## Calculated Debye temperature, formation energy and mean nearest-neighbour distance for crystals that contain platinum

We calculated the Debye temperature, formation energy and mean nearest-neighbour distance of 11 crystals that contain platinum with MACE-MPA-0, using MACE, and collect the values below.

| crystal | elastic Debye temperature (K) | formation energy (eV/atom) | mean nearest-neighbour distance (Å) |
|---|---|---|---|
| NiAgPt2 (R-3m) | 273.08 | -0.0326 | 2.66 |
| CoPt (R-3m) | 366.27 | -0.0362 | 2.66 |
| PtW3 (Pm-3n) | 274.09 | -0.0461 | 2.57 |
| Fe3Co2Pt (P4/mmm) | 345.89 | -0.0630 | 2.53 |
| PdPt3Se8 (R-3) | 220.06 | -0.2361 | 2.57 |
| NiPtGe (Amm2) | 211.98 | -0.3366 | 2.41 |
| ScNi2Pt3 (Cmmm) | 285.58 | -0.5083 | 2.59 |
| NiPtSi (P3m1) | 280.43 | -0.5171 | 2.35 |
| CoPt3Si2Ge2 (Pm) | 315.42 | -0.5388 | 2.41 |
| ScTaGa2Pt2 (Pmc2_1) | 279.01 | -0.7630 | 2.60 |
| HfPtGe (half-Heusler) | 253.43 | -0.9808 | 2.67 |

No crystal in the table exceeds the Debye temperature of CoPt, and none falls below that of NiPtGe. The formation energy and the Debye temperature show no clear relation in this table.